### Table of densities of states near the Fermi level for crystals of three elements

Here are 11 crystals of three elements with their densities of states near the Fermi level. The values come from WC+SOC calculations run in FLEUR. These runs start from structures that PBEsol had already relaxed. The mean atomic mass is simply taken from each formula and isn't part of the calculated results.

```
crystal   structure  mean atomic mass (u)  DOS within 0.2 eV of the Fermi level (states/eV per atom)
ZrWN         P4/nmm                    96                                                      0.910
TiNbMo2     Heusler                    83                                                      1.091
AlIn2As3      P-3m1                    80                                                      0.497
LuFe2Si2     I4/mmm                    69                                                      0.902
GaIn3P4        Pmmm                    67                                                      0.360
CoPtSi4      P4/mmm                    61                                                      0.216
TaSiC2         R-3m                    58                                                      0.269
AlIn2P3       P-3m1                    58                                                      0.460
CoPdSi4      P4/mmm                    46                                                      0.216
Co2NiSi6       Immm                    38                                                      0.234
CoNiSi4      P4/mmm                    38                                                      0.188
```

TiNbMo2 has the highest density of states near the Fermi level in the table at 1.091 states/eV per atom, and CoNiSi4 the lowest at 0.188 states/eV per atom. On the whole, density of states near the Fermi level goes up with mean atomic mass: where the mean atomic mass is higher, the density of states near the Fermi level tends to be higher too.

This does not hold for CoPtSi4 and TaSiC2, though: the mean atomic mass of CoPtSi4 is higher (61 u compared with 58 u), yet its density of states near the Fermi level is lower than that of TaSiC2 (0.216 states/eV per atom compared with 0.269 states/eV per atom). Averaged over the 4 crystals that contain cobalt, the density of states near the Fermi level is 0.213 states/eV per atom. For the rest it is 0.641 states/eV per atom.